# The density of states near the Fermi level and work function of films that contain hafnium

Listed below are the density of states near the Fermi level and work function of 17 films that contain hafnium, as calculated in GPAW with PBE.

```
crystal          crystal structure                     film  DOS within 0.2 eV of the Fermi level (states/eV per atom)  work function (eV)
Hf2Cd(001)                  I4/mmm                    6.9 Å                                                       2.05               4.095
ZrHf(10-10)                   R-3m                    3.7 Å                                                       1.69               3.739
Hf3Sb(0001)               P6_3/mmc                    7.7 Å                                                       1.11               4.026
LiHfGa(11-20)                P-6m2                   11.0 Å                                                       1.01               3.941
HfMoC(11-20)                  P3m1                    7.8 Å                                                       0.79               3.395
HfMoP2(010)                   Imm2                    6.8 Å                                                       0.67               4.588
Hf5Si4Sn6(0001)                  –  13 Å, Si at the surface                                                       0.63               3.760
HfTiSi2(010)                Pmc2_1                   15.4 Å                                                       0.62               3.927
HfPtSi2(010)                Pmc2_1                   13.6 Å                                                       0.57               3.448
Hf4PtSi3(10-10)                  –  13 Å, Pt at the surface                                                       0.53               4.170
HfWN2(11-20)                 P-6m2                    8.9 Å                                                       0.53               4.011
Hf3NbN4(100)                  C2/m                   10.4 Å                                                       0.51               4.004
HfMoP(10-10)                 P-62m                   18.0 Å                                                       0.50               3.890
ZrHfSi4(100)                  Pmma                    5.5 Å                                                       0.48               4.301
Zr2HfCN2(001)                 Immm                    9.8 Å                                                       0.40               2.488
HfWTe8(110)                   P422                   14.0 Å                                                       0.35               3.995
Hf5NbC6(010)                  C2/m                    9.8 Å                                                       0.34               3.322
```

Among these crystals, the work function is largest for HfMoP2(010) (4.588 eV) and smallest for Zr2HfCN2(001) (2.488 eV). For the crystals considered here, the work function and the density of states near the Fermi level vary largely independently of each other.